### Indium-doped crystals: substitution energy, change in volume per atom, maximum gap near the Fermi level and distance to the site's neighbours

Each of the 10 indium-doped crystals in the table was calculated with PBEsol in GPAW, and the columns give the substitution energy, change in volume per atom, maximum gap near the Fermi level and distance to the site's neighbours that came out.

```
crystal    crystal structure                      defect  substitution energy (eV)  change in volume (%)  max. gap near the Fermi level (eV)  mean distance to neighbours (Å)
ZrTi3O8                 C222  In-doped, cell of 36 atoms                      6.86                  2.56                                2.11                           2.1490
Ge3SnSe8                 P-4  In-doped, cell of 24 atoms                      0.35                 −1.58                                1.16                           2.5830
ZnCdGe2P4                I-4  In-doped, cell of 32 atoms                      0.60                  1.09                                0.92                           2.5401
Cd6SeS5                   Cm  In-doped, cell of 36 atoms                      0.78                  0.98                                0.86                           2.5859
Cs2SnI6                Fm-3m  In-doped, cell of 36 atoms                      0.27                 −0.15                                0.72                           2.9081
SiC3                    P3m1  In-doped, cell of 36 atoms                      5.54                  2.67                                0.64                           2.0323
ZnCd3Se4                P3m1  In-doped, cell of 32 atoms                      0.78                  1.16                                0.43                           2.6461
CsGeBr3                  R3m  In-doped, cell of 35 atoms                     −0.11                  0.30                                0.42                           2.8296
SiGe             zinc blende  In-doped, cell of 32 atoms                      0.68                  1.60                                0.35                           2.5594
SnSeS                 I4_1md  In-doped, cell of 24 atoms                      0.51                 −0.62                                0.32                           2.6888
```

The substitution energy spans the range from −0.11 eV for In-doped CsGeBr3 to 6.86 eV for In-doped ZrTi3O8. Most crystals with a higher substitution energy also show a larger change in volume per atom, but this holds as a tendency rather than a rule. An example that breaks the trend is In-doped Ge3SnSe8, which has a higher substitution energy than In-doped CsGeBr3 (0.35 eV and −0.11 eV) but a change in volume per atom that is smaller (−1.58 % and 0.30 %).

The defects are neutral, and their energies refer to atoms exchanged with the pure elements.